## Ionisation energy and band gap of films with (110) faces

The table lists the ionisation energy and band gap of 7 films with (110) faces, calculated with rev-vdW-DF2 in VASP. The geometries come from an earlier relaxation with r2SCAN.

| crystal | crystal structure | film | ionisation energy (eV) | band gap (eV) |
|---|---|---|---|---|
| Zn3SO2(110) | Cmc2_1 | 15.3 Å | 6.53 | 1.591 |
| MgGeP2(110) | I-42d | 8.2 Å | 5.52 | 1.055 |
| AgGaS2(110) | I-42d | 10.0 Å | 6.14 | 1.637 |
| InSb(110) | zinc blende | 6.9 Å | 4.75 | 0.231 |
| BP(110) | zinc blende | 20.8 Å | 5.68 | 0.400 |
| InAgSe2(110) | I-42d | 8.6 Å | 5.81 | 1.040 |
| ThCl4(110) | I4_1/amd | 17.9 Å | 8.29 | 3.620 |

Broadly, ionisation energy and band gap rise together, so a higher ionisation energy usually means a larger band gap. The trend fails for Zn3SO2(110) against AgGaS2(110). With the higher ionisation energy (6.53 eV against 6.14 eV), Zn3SO2(110) has the smaller band gap (1.591 eV against 1.637 eV).